**Distance to the site's neighbours, density of states near the Fermi level and change in volume per atom in a set of point defects in crystals that contain hafnium**

Listed below are 8 point defects in crystals that contain hafnium together with their distance to the site's neighbours, density of states near the Fermi level and change in volume per atom, each obtained from a PBEsol calculation in VASP.

| crystal | crystal structure | defect | mean distance to neighbours (Å) | DOS within 0.4 eV of the Fermi level (states/eV per atom) | change in volume (%) |
|---|---|---|---|---|---|
| HfZn2 | cubic Laves | Sc-doped, cell of 24 atoms | 3.04 | 0.90 | 0.34 |
| Hf3Si2 | P4/mbm | Zr-doped, cell of 30 atoms | 2.76 | 0.66 | 0.20 |
| HfTiN | Cmmm | 25% Pb | 2.52 | 0.55 | 2.92 |
| HfTi4N5 | C2/m | C-doped, cell of 30 atoms | 2.12 | 0.38 | 0.46 |
| ZrHf5N6 | C2/m | 8.33% Se | 2.51 | 0.30 | 5.58 |
| HfTaC2 | R-3m | W-doped, cell of 28 atoms | 2.22 | 0.28 | -0.58 |
| HfTi3C3N | R3m | 16.7% Pb | 2.60 | 0.28 | 8.14 |
| Hf2TiC3 | P2/m | 12.5% Sc | 2.32 | 0.17 | -0.07 |

At 8.14 %, the change in volume per atom of HfTi3C3N with 16.7% Pb exceeds that of every other entry, and at -0.58 %, the change in volume per atom of W-doped HfTaC2 is below all the rest. In this table the change in volume per atom and the distance to the site's neighbours vary without any obvious connection to one another.